# Calculated values of effective electron mass and birefringence for crystals that contain selenium

The table collects the calculated effective electron mass and birefringence of 8 crystals that contain selenium, obtained with PBEsol as implemented in VASP.

| crystal | structure | electron mass (mₑ) | birefringence, extraordinary less ordinary index |
|---|---|---|---|
| Cs2CdSeSO6 | R3m | 0.62 | −0.137 |
| NaYbSe2 | R-3m | 0.46 | −0.362 |
| Ba4Se3S | Pm-3m | 0.40 | 0.000 |
| Na3CaYSe4 | P-43m | 0.37 | 0.000 |
| LiMg2AlSe4 | I-42m | 0.21 | 0.027 |
| MgBeSe2 | P3m1 | 0.21 | 0.019 |
| NaMg2AlSe4 | I-42m | 0.20 | 0.022 |
| Zn2BeSe2S | P3m1 | 0.15 | 0.002 |

Values of the effective electron mass range from 0.15 mₑ for Zn2BeSe2S to 0.62 mₑ for Cs2CdSeSO6. An inverse relation between effective electron mass and birefringence is seen: the crystals with a larger effective electron mass mostly show a lower birefringence.

One deviation is seen for LiMg2AlSe4 compared with Zn2BeSe2S: the effective electron mass is larger for LiMg2AlSe4 (0.21 mₑ) than for Zn2BeSe2S (0.15 mₑ), whereas the birefringence of LiMg2AlSe4 (0.027) is higher than that of Zn2BeSe2S (0.002). A mean effective electron mass of 0.21 mₑ is obtained for the 3 crystals that contain magnesium, and one of 0.40 mₑ for the rest.